### Calculated volumes per atom of crystals that contain niobium

Using MACE and MACE-MPA-0, we calculated the volumes per atom for 9 crystals that contain niobium, and the table shows the results. Unlike the other properties, the mean atomic mass needs no calculation beyond simple arithmetic, since it comes straight from the formula.

| crystal | structure | mean atomic mass (u) | volume per atom (Å³) |
|---|---|---|---|
| LiNbO3 | C2/c | 29.57 | 12.61 |
| LiNbO3 | R-3 | 29.57 | 11.75 |
| CaNbVO6 | Cm | 31.10 | 13.62 |
| LiNbN2 | R-3m | 31.96 | 10.70 |
| NbCrO4 | Cmmm | 34.82 | 11.34 |
| Zr2Ti2NbN5 | Immm | 44.11 | 11.04 |
| Nb3Al5 | Pmmm | 51.70 | 16.40 |
| TaNb6N7 | R-3 | 59.75 | 11.16 |
| Ta3NbC2 | C2/m | 109.96 | 13.87 |

Knowing the mean atomic mass of a crystal here tells you little about its volume per atom. No crystal in the table exceeds the volume per atom of Nb3Al5, at 16.40 Å³, and none falls below that of LiNbN2, at 10.70 Å³.